The shear modulus and Fermi velocity shown here were calculated for 9 crystals that contain platinum with SIESTA at the LDA level.

| crystal | structure | shear modulus (GPa) | mean Fermi velocity (×10⁵ m/s) |
|---|---|---|---|
| ZnNiPt2 | C2/m | 91 | 3.5 |
| LiMgPtSn | F-43m | 48 | 9.9 |
| LiCdPtSn | F-43m | 35 | 10.4 |
| LiGa2Pt | Heusler | 34 | 11.0 |
| AlInPt | half-Heusler | 30 | 11.0 |
| PtSn2 | fluorite | 23 | 9.4 |
| LiAlPtSn | F-43m | 21 | 7.0 |
| PtPb2 | P-3m1 | 15 | 9.9 |
| PtSn | CsCl type | 14 | 7.5 |

Compared crystal by crystal, Fermi velocity and shear modulus follow no recognizable pattern. No crystal in the table exceeds the shear modulus of ZnNiPt2, 91 GPa, and none falls below that of PtSn, 14 GPa.